### Calculated volume per atom and formation energy of crystals of space group I4/mmm

The table lists volume per atom and formation energy for 20 crystals of space group I4/mmm, calculated with PET-OMat-S in UPET 0.3.1. Unlike the other columns, the mean atomic mass follows from the formula alone.

```
crystal,volume per atom (Å³),mean atomic mass (u),formation energy (eV/atom)
Sc2TiS4Cl2,28.870,37.44,-1.5396
LaGe2,26.817,94.72,-0.4673
Mg3H2Cl4,22.363,24.08,-1.2925
NaFe2Sb2,21.220,75.64,-0.0115
GaSe,21.120,74.35,-0.3636
Al5Cd2,18.628,51.39,0.1009
BaGa2B2,17.566,59.68,0.2786
TiNbAl2,16.505,48.68,-0.3917
TaAl3,16.000,65.47,-0.3216
Fe2PdPt5,14.847,149.19,-0.2036
TaAl2Co,14.823,73.46,-0.0929
Hf4CN2,13.609,107.71,-1.3661
TaNi2,13.193,99.45,-0.3306
Mn3Zn,12.424,57.55,0.0803
Zr2HfCN2,12.281,66.83,-1.5763
Hf2WC3,11.739,96.14,-0.6022
TiCo3,11.641,56.17,-0.2012
Fe4CoNi3,11.227,57.30,-0.0305
CeNi2B2C,11.188,48.52,-0.5029
HfH2,8.709,60.17,-0.5050
```

The largest volume per atom belongs to Sc2TiS4Cl2 (28.870 Å³), the smallest to HfH2 (8.709 Å³). The mean atomic mass and the volume per atom show no clear relation in this table. LaGe2 and Hf2WC3 have nearly the same mean atomic mass (94.72 u, 96.14 u) but clearly different volumes per atom (26.817 Å³, 11.739 Å³).